The table below lists the density of states near the Fermi level and density of 18 crystals of two elements, all calculated with r2SCAN in the unnamed code.

```
crystal     structure  DOS within 0.2 eV of the Fermi level (states/eV per atom)  density (g/cm³)
Sc3O           P6_322                                                      1.266            3.500
TiMo           P4/nmm                                                      1.322            7.405
TaAs        rock salt                                                      0.757           11.821
InSn3           I-42d                                                      0.403            7.140
PtSi             Pnma                                                      0.213           12.289
Pd2Mo            Immm                                                      0.659           11.548
Al2Ge3           Fmmm                                                      0.404            5.154
NiSi2        fluorite                                                      0.272            4.889
Mn3Pt        P6_3/mmc                                                      0.478           12.824
Hf2Mo          I4/mmm                                                      1.264           12.659
InMo           P4/nmm                                                      0.451            9.294
Cu2C     antifluorite                                                      0.482            7.684
FeMo           P4/nmm                                                      0.644            9.110
Al2Co    antifluorite                                                      0.606            4.239
BaPb5          P6/mmm                                                      0.462            9.737
AlAs        NiAs type                                                      0.165            4.680
PdSn2        fluorite                                                      0.362            8.390
TaIr3        P6_3/mmc                                                      0.335           21.242
```

Comparing the density of states near the Fermi level with the density across the table reveals no clear trend. Separating the table into the 5 crystals that contain molybdenum and the rest gives mean values of the density of states near the Fermi level of 0.868 states/eV per atom and 0.477 states/eV per atom respectively.